Calculated values: ionisation energy, electron affinity, band gap and mean nearest-neighbour distance of films that contain magnesium

The table below lists the ionisation energy, electron affinity, band gap and mean nearest-neighbour distance of 6 films that contain magnesium, calculated with PBE+D3 in SIESTA 5.4.2.

| crystal | crystal structure | film | ionisation energy (eV) | electron affinity (eV) | band gap (eV) | mean nearest-neighbour distance (Å) |
|---|---|---|---|---|---|---|
| MgO(001) | rock salt | 8.4 Å | 5.1 | 1.238 | 3.860 | 2.115 |
| MgZnSe2(11-20) | R3m | 4.1 Å | 6.0 | 3.103 | 2.940 | 2.457 |
| MgZnTe2(11-20) | P3m1 | 8.8 Å | 5.6 | 3.123 | 2.454 | 2.684 |
| Mg2Zn3Te5(010) | R3m | 6.6 Å | 5.4 | 3.190 | 2.252 | 2.689 |
| MgZn3CdSe5(11-20) | R3m | 8.2 Å | 5.9 | 3.716 | 2.136 | 2.479 |
| MgPbO2(100) | P4/nmm | 8.0 Å | 4.3 | 4.004 | 0.307 | 2.096 |

The largest band gap belongs to MgO(001) (3.860 eV), the smallest to MgPbO2(100) (0.307 eV). Each crystal's rank in electron affinity, counted from the top, equals its rank in band gap counted from the bottom.